Using PySCF 2.15.1 with PBE+D3, we calculated the ionisation energy, electron affinity and band gap of 7 sheets that contain tellurium. The table summarises these values. Before these calculations, the structures were relaxed with a different method, PBE+D3(BJ).

```json
[
  {"crystal": "Ga2TeSe", "form": "2 layers", "ionisation energy (eV)": 4.9, "electron affinity (eV)": 3.902, "band gap (eV)": 1.00},
  {"crystal": "Sb2Te3", "form": "single layer", "ionisation energy (eV)": 4.0, "electron affinity (eV)": 3.310, "band gap (eV)": 0.73},
  {"crystal": "BiSbTeSe2", "form": "turned 180°, Se over Sb", "ionisation energy (eV)": 5.3, "electron affinity (eV)": 4.672, "band gap (eV)": 0.62},
  {"crystal": "BiSbTe3", "form": "2 layers", "ionisation energy (eV)": 4.9, "electron affinity (eV)": 4.372, "band gap (eV)": 0.49},
  {"crystal": "InTe", "form": "single layer", "ionisation energy (eV)": 5.5, "electron affinity (eV)": 3.794, "band gap (eV)": 1.67},
  {"crystal": "Sb2Te2Se", "form": "single layer", "ionisation energy (eV)": 4.9, "electron affinity (eV)": 4.228, "band gap (eV)": 0.71},
  {"crystal": "GaInTe2", "form": "single layer", "ionisation energy (eV)": 5.4, "electron affinity (eV)": 3.890, "band gap (eV)": 1.49}
]
```

Crystals with a larger band gap mostly have a smaller electron affinity, although this is a tendency rather than a strict rule. Not every pair follows this. Although GaInTe2 has a larger band gap than Sb2Te3 (1.49 eV against 0.73 eV), its electron affinity is larger (3.890 eV against 3.310 eV). The band gap ranges from 0.49 eV for BiSbTe3 up to 1.67 eV for InTe.